9 crystals that contain tellurium. Columns: volume per atom and density. Values calculated with PBE, run in the unnamed plane-wave code. Mean atomic mass is not a calculated result. It follows from the formula.

<table>
<tr><th>crystal</th><th>structure</th><th>mean atomic mass (u)</th><th>volume per atom (Å³)</th><th>density (g/cm³)</th></tr>
<tr><td>Be7Te</td><td>P-6m2</td><td>24</td><td>11.5</td><td>3.45</td></tr>
<tr><td>Mg3Te2O</td><td>P4/mmm</td><td>57</td><td>22.2</td><td>4.29</td></tr>
<tr><td>MgTe</td><td>wurtzite</td><td>76</td><td>34.5</td><td>3.66</td></tr>
<tr><td>TiSnTe3</td><td>R-3m</td><td>110</td><td>31.1</td><td>5.86</td></tr>
<tr><td>Te2Se</td><td>Pn-3m</td><td>111</td><td>40.5</td><td>4.57</td></tr>
<tr><td>Cd3Te</td><td>Cu3Au type</td><td>116</td><td>25.9</td><td>7.46</td></tr>
<tr><td>SnTe</td><td>P6/mmm</td><td>123</td><td>30.6</td><td>6.69</td></tr>
<tr><td>SiBi2Te5</td><td>Cmcm</td><td>136</td><td>36.6</td><td>6.14</td></tr>
<tr><td>TiTl2Te3</td><td>P6_3/mcm</td><td>140</td><td>32.6</td><td>7.12</td></tr>
</table>

Of all entries, Cd3Te has the highest density and Be7Te the lowest (7.46 g/cm³ and 3.45 g/cm³). Where the density is higher, the mean atomic mass is mostly higher too.

Counterexample: density of Cd3Te is higher than that of SiBi2Te5 (7.46 g/cm³, 6.14 g/cm³), yet the mean atomic mass of Cd3Te is lower (116 u, 136 u). Although the atoms of SiBi2Te5 are heavier than those of Cd3Te, SiBi2Te5 is less dense, because each atom takes up more room (36.6 Å³ against 25.9 Å³).

Volumes from PBE tend to be slightly larger than measured ones, which makes the densities slightly too low.